I calculated minimum direct gap, electron affinity and ionisation energy for 13 films with (11-20) faces with r2SCAN, using VASP 6.6.1. The results are collected in the table below. All structures used here had first been relaxed with PBE.

| crystal | crystal structure | film | minimum direct gap (eV) | electron affinity (eV) | ionisation energy (eV) |
|---|---|---|---|---|---|
| InAlN2(11-20) | P3m1 | 8.3 Å | 1.280 | 4.159 | 5.4 |
| Ge2SnTeSe2(11-20) | P3m1 | 8.3 Å | 1.071 | 4.062 | 5.0 |
| Al4InSb5(11-20) | R3m | 8.9 Å | 1.456 | 4.018 | 5.0 |
| ZnCdSeS(11-20) | P3m1 | 8.2 Å | 2.247 | 3.913 | 6.2 |
| Al2PN(11-20) | P3m1 | 10.5 Å | 1.391 | 3.847 | 5.2 |
| Al2AsP(11-20) | P3m1 | 9.9 Å | 2.151 | 3.818 | 5.8 |
| Al3GaPN3(11-20) | P3m1 | 8.3 Å | 0.963 | 3.758 | 4.7 |
| Al4C3(11-20) | R-3m | 8.4 Å | 1.422 | 3.691 | 4.9 |
| SnPbTeS(11-20) | R3m | 8.8 Å | 1.286 | 3.571 | 4.7 |
| Si3Sn(11-20) | R3m | 8.1 Å, H-capped | 1.388 | 3.443 | 4.8 |
| Y2Te2O(11-20) | P-6m2 | 4.0 Å | 1.105 | 3.350 | 4.4 |
| Pb5SeS4(11-20) | R-3m | 8.6 Å | 1.658 | 3.245 | 4.9 |
| Cs2O(11-20) | R-3m | 10.7 Å | 0.837 | 1.213 | 2.0 |

Of all the crystals, InAlN2(11-20) has the largest electron affinity, at 4.159 eV, and Cs2O(11-20) has the smallest, at 1.213 eV. As a rule, the electron affinity is larger where the ionisation energy is higher, though not in every case. Al2AsP(11-20) and Ge2SnTeSe2(11-20) are an exception. Al2AsP(11-20) has the higher ionisation energy (5.8 eV against 5.0 eV). Yet its electron affinity is smaller, at 3.818 eV against 4.062 eV.